**A computational survey of change in volume per atom, substitution energy and distance to the site's neighbours in point defects in crystals that contain indium**

The table lists the change in volume per atom, substitution energy and distance to the site's neighbours of 9 point defects in crystals that contain indium, calculated at the PBEsol level with Quantum ESPRESSO.

```
crystal    crystal structure                      defect  change in volume (%)  substitution energy (eV)  mean distance to neighbours (Å)
GaIn2P3                 P3m1  Zn-doped, cell of 24 atoms                -2.479                       0.5                             2.35
AlGaIn2N4                I-4  Si-doped, cell of 32 atoms                -0.739                      -1.3                             1.78
InN                 wurtzite  Ga-doped, cell of 36 atoms                -1.647                      -0.9                             1.99
YScInN3                 Imm2  Ba-doped, cell of 30 atoms                 3.421                       5.8                             2.56
AlInP2                   R3m  Hg-doped, cell of 28 atoms                -0.432                       1.4                             2.50
AlInO3                   R3c  Zn-doped, cell of 40 atoms                -0.841                       2.3                             2.14
GaInP2                 P-4m2   S-doped, cell of 32 atoms                 0.867                       0.3                             2.54
Ga2InN3                 P3m1  Hg-doped, cell of 24 atoms                 0.328                       3.1                             2.21
ScInN2                P4/mmm  Se-doped, cell of 32 atoms                 4.876                       2.4                             2.53
```

In general, the change in volume per atom is larger where the distance to the site's neighbours is larger, although the relation is not strict. This tendency is not without exceptions. Although Zn-doped GaIn2P3 has the larger distance to the site's neighbours (2.35 Å against 1.78 Å for Si-doped AlGaIn2N4), its change in volume per atom of -2.479 % is smaller than that of Si-doped AlGaIn2N4, -0.739 %. Among the crystals considered, Ba-doped YScInN3 has the largest distance to the site's neighbours (2.56 Å), while Si-doped AlGaIn2N4 has the smallest (1.78 Å). Only neutral defects are treated, and the energies are referenced to the pure elements as the source and sink of exchanged atoms.